# Mean nearest-neighbour distance and surface energy of films with (110) faces that contain aluminium

The table lists mean nearest-neighbour distance and surface energy for 11 films with (110) faces that contain aluminium. All values were calculated at the SevenNet-0 level with SevenNet 0.13.0.

```
crystal	crystal structure	film	mean nearest-neighbour distance (Å)	surface energy (J/m²)
Al2O3(110)	C2/m	11.4 Å	1.77	1.8
AlCo(110)	CsCl type	4.0 Å	2.41	2.2
Al2CoNi(110)	P4/mmm	10.2 Å	2.43	1.4
VMn2Al(110)	Heusler	8.1 Å	2.46	2.2
Al3NiCuIr(110)	P4mm	6.3 Å	2.49	1.3
ScAl2GaP4(110)	P4/mmm	12.9 Å	2.49	0.5
Al2NiCu2Ag(110)	P4mm	4.3 Å	2.50	1.1
Al3NiPtRh(110)	P4mm	6.2 Å	2.52	1.3
TaAlNiRu(110)	P4mm	6.4 Å	2.53	1.7
AlPd(110)	CsCl type	8.6 Å	2.60	1.0
ScAlCdAg(110)	F-43m	4.7 Å	2.87	0.9
```

A higher surface energy mostly goes with a smaller mean nearest-neighbour distance here. The tendency does not hold for TaAlNiRu(110) compared with ScAl2GaP4(110). TaAlNiRu(110) has the higher surface energy, 1.7 J/m² against 0.5 J/m². Its mean nearest-neighbour distance of 2.53 Å is still larger than the 2.49 Å of ScAl2GaP4(110).